A table of mean nearest-neighbour distance and formation energy for crystals that contain nitrogen

Below are the mean nearest-neighbour distance and formation energy of 8 crystals that contain nitrogen. Each value comes from a PET-MAD-S 1.6+D3(BJ) calculation carried out in UPET.

```
crystal     structure  mean nearest-neighbour distance (Å)  formation energy (eV/atom)
YSc2N3           Immm                               2.2527                       -2.17
Sc4AlIn3N8         Cm                               2.1962                       -1.30
LiC2N3           Cmcm                               1.3530                       -0.19
InAlN2             Cm                               1.9658                       -0.86
Ca2NCl          P-3m1                               2.5516                       -1.84
Sc5AlIn2N8         P2                               2.1736                       -1.59
Ga5InN6          P31m                               1.9533                       -0.62
YGa2N3           P3m1                               1.9834                       -0.90
```

The formation energy and the mean nearest-neighbour distance largely run against each other: a higher formation energy usually comes with a smaller mean nearest-neighbour distance. Sc4AlIn3N8 and Sc5AlIn2N8 provide a counterexample. The formation energy of Sc4AlIn3N8 is higher (-1.30 eV/atom against -1.59 eV/atom), but the mean nearest-neighbour distance of Sc4AlIn3N8 is larger (2.1962 Å against 2.1736 Å). Among the crystals, 3 contain scandium. Their formation energy averages -1.69 eV/atom, while that of the others averages -0.88 eV/atom.